## Computed minimum direct gap, surface energy and ionisation energy of films with (11-20) faces

For 11 films with (11-20) faces I computed minimum direct gap, surface energy and ionisation energy at the LDA level in Quantum ESPRESSO. The table gives the values.

```
crystal	crystal structure	film	minimum direct gap (eV)	surface energy (J/m²)	ionisation energy (eV)
MgHgSe2(11-20)	P3m1	6.4 Å	1.6	0.41	5.9
ZnSiN2(11-20)	R3m	6.1 Å	1.5	1.49	5.9
Zn2CdSe3(11-20)	P3m1	6.1 Å	1.7	0.48	5.8
NaYF4(11-20)	R-3m	5.7 Å	5.9	0.71	7.9
MgZn3CdS5(11-20)	R3m	7.7 Å	2.4	0.57	6.3
MgZn4S5(11-20)	R3m	3.8 Å	2.7	0.53	6.2
In3AsP2(11-20)	P3m1	6.3 Å	0.7	0.77	5.3
ScAlN2(11-20)	R3m	9.7 Å	2.1	1.68	4.5
NaSnP(11-20)	P6_3mc	3.8 Å	0.7	0.60	4.0
Ge3C(11-20)	P3m1	8.9 Å	0.2	0.60	4.8
Hg2TeSe(11-20)	P3m1	8.8 Å	0.7	0.21	5.4
```

- The largest value of minimum direct gap in this set, 5.9 eV, is that of NaYF4(11-20). The smallest, 0.2 eV, is that of Ge3C(11-20).
- As a rule, the minimum direct gap is larger where the ionisation energy is higher, though not in every case.
- ZnSiN2(11-20) and ScAlN2(11-20) are an exception. ZnSiN2(11-20) has the higher ionisation energy (5.9 eV against 4.5 eV). Yet its minimum direct gap is smaller, at 1.5 eV against 2.1 eV.
- Likewise, Ge3C(11-20) does not follow the tendency when compared with NaSnP(11-20). With 4.8 eV it has the higher ionisation energy (against 4.0 eV for NaSnP(11-20)), while its minimum direct gap is smaller than that of NaSnP(11-20), at 0.2 eV versus 0.7 eV.